The following table holds the maximum atomic spin moment and gap between filled and empty levels of 9 point defects in crystals that contain oxygen. The values come from calculations in SIESTA 5.4.2 with BLYP. All calculations start from structures relaxed earlier with HSE06.

| crystal | crystal structure | defect | max. spin moment of an atom (μB) | gap between filled and empty levels (eV) |
|---|---|---|---|---|
| TaBiO4 | P-1 | Zr-doped, cell of 24 atoms | 0.193 | 0.0 |
| BaAl2O4 | P6_322 | 25% Pb | 0.234 | 0.0 |
| SnO2 | Pbcn | Cd-doped, cell of 24 atoms | 0.259 | 0.0 |
| Si2N2O | Cmc2_1 | Au-doped, cell of 40 atoms | 0.329 | 0.4 |
| Ba2LaNbO6 | C2/m | P-doped, cell of 40 atoms | 0.560 | 0.3 |
| Y2CN2O2 | P6_3/mmc | C vacancy, cell of 41 atoms | 0.813 | 1.0 |
| MgTi2O5 | Cmcm | V-doped, cell of 48 atoms | 0.883 | 0.7 |
| ZrO2 | P2_1/c | 25% Ru | 1.379 | 0.0 |
| Ni2SiO4 | spinel | Fe-doped, cell of 28 atoms | 3.614 | 0.0 |

Within this table, knowing the gap between filled and empty levels of a crystal does not indicate its maximum atomic spin moment. The maximum atomic spin moment ranges from 0.193 μB for Zr-doped TaBiO4 to 3.614 μB for Fe-doped Ni2SiO4.